### Table of band gaps: crystals of space group C2/m that contain oxygen

Logged here are 15 crystals of space group C2/m that contain oxygen with their band gaps, computed at the LDA level using FLEUR MaX-R8.1. These runs used structures relaxed previously with PBE. No calculation was needed for the mean atomic mass, which is fixed by the formula.

```
crystal    band gap (eV)  mean atomic mass (u)
InAu7O4            0.283                   130
TlBiSeO            0.328                   127
LaTaPb2O6          1.887                    83
Ba2LaTaO6          3.485                    69
Hf2TiWO8           0.000                    60
HfIrRu2O8          0.000                    58
Sr2HfRuO6          0.000                    55
Sr2RuSnO6          0.000                    49
HfNb3O8            0.000                    49
HfV3O8             0.000                    38
AlCo2CuO4          0.000                    34
CaMnO2             0.868                    32
AlGaO3             3.016                    29
Li5TaO5            3.648                    27
TiSi3O8            1.617                    22
```

Taking only the 3 crystals that contain tantalum gives a mean band gap of 3.007 eV. The rest of the table gives 0.509 eV. No obvious pattern links the mean atomic mass of these crystals to their band gap.